The bulk modulus, lattice thermal conductivity at 300 K, longitudinal speed of sound and transverse speed of sound of crystals of two elements

I ran PET-MAD-S 1.6 calculations in UPET for 6 crystals of two elements, and the table gives the bulk modulus, lattice thermal conductivity at 300 K, longitudinal speed of sound and transverse speed of sound that came out of them.

| crystal | structure | bulk modulus (GPa) | lattice thermal conductivity at 300 K (W/(m K)) | longitudinal speed of sound (km/s) | transverse speed of sound (km/s) |
|---|---|---|---|---|---|
| InAs | zinc blende | 55.1 | 24.2 | 3.95 | 2.06 |
| MgO | wurtzite | 114.6 | 93.9 | 7.81 | 3.94 |
| Si11Ge | P3m1 | 86.2 | 75.1 | 7.84 | 4.60 |
| Al2O3 | R-3c | 238.6 | 32.0 | 10.61 | 6.29 |
| AlN | zinc blende | 192.0 | 298.3 | 10.63 | 6.37 |
| SiC | zinc blende | 203.9 | 464.3 | 11.61 | 7.32 |

A higher bulk modulus usually goes with a higher longitudinal speed of sound here. The tendency does not hold for MgO and Si11Ge. The bulk modulus of MgO is 114.6 GPa and that of Si11Ge is 86.2 GPa, but the longitudinal speed of sound of MgO, 7.81 km/s, is lower than the 7.84 km/s of Si11Ge.